I ran LDA calculations in the unnamed code for 8 sheets that contain selenium. The table gives their electron affinity and band gap.

<table>
<tr><th>crystal</th><th>form</th><th>electron affinity (eV)</th><th>band gap (eV)</th></tr>
<tr><td>Y2Te2Se</td><td>single layer</td><td>5.2</td><td>0.7</td></tr>
<tr><td>HfSe2</td><td>parallel, Se over Se</td><td>5.3</td><td>0.2</td></tr>
<tr><td>SnSeS</td><td>single layer</td><td>5.5</td><td>0.8</td></tr>
<tr><td>Bi2Te2Se</td><td>2 layers</td><td>4.9</td><td>0.4</td></tr>
<tr><td>SnSe2</td><td>single layer</td><td>5.4</td><td>0.7</td></tr>
<tr><td>WSe2</td><td>single layer</td><td>3.7</td><td>1.7</td></tr>
<tr><td>P2Te2Se</td><td>single layer</td><td>4.1</td><td>0.6</td></tr>
<tr><td>Sn2Se3S</td><td>single layer</td><td>5.6</td><td>0.7</td></tr>
</table>

Sorting by electron affinity doesn't bring the band gap into any clear order. The largest band gap belongs to WSe2, with 1.7 eV. The smallest belongs to HfSe2, with 0.2 eV.